### Fermi velocity and density of states near the Fermi level for crystals of space group Fmmm

We calculated Fermi velocity and density of states near the Fermi level for 7 crystals of space group Fmmm. The method was LDA. The program was Quantum ESPRESSO 7.5. The results are listed below. The structures used here come from an earlier relaxation with PBE. The column of mean atomic mass comes from the chemical formula alone.

| crystal | mean atomic mass (u) | mean Fermi velocity (×10⁵ m/s) | DOS within 0.2 eV of the Fermi level (states/eV per atom) |
|---|---|---|---|
| TiW2 | 138.5 | 4.50 | 1.012 |
| WMo2 | 125.2 | 7.56 | 0.558 |
| NbMo2 | 94.9 | 7.58 | 0.554 |
| W2Mo | 154.5 | 7.22 | 0.535 |
| TaMo2 | 124.3 | 7.36 | 0.535 |
| TaW2 | 182.9 | 7.60 | 0.460 |
| NbW2 | 153.5 | 7.97 | 0.459 |

Where the Fermi velocity is higher, the density of states near the Fermi level is usually lower. WMo2 and W2Mo run against this tendency. The Fermi velocity of WMo2 is higher, at 7.56 ×10⁵ m/s against 7.22 ×10⁵ m/s. Yet its density of states near the Fermi level is higher, at 0.558 states/eV per atom against 0.535 states/eV per atom. The Fermi velocity ranges from 4.50 ×10⁵ m/s for TiW2 to 7.97 ×10⁵ m/s for NbW2.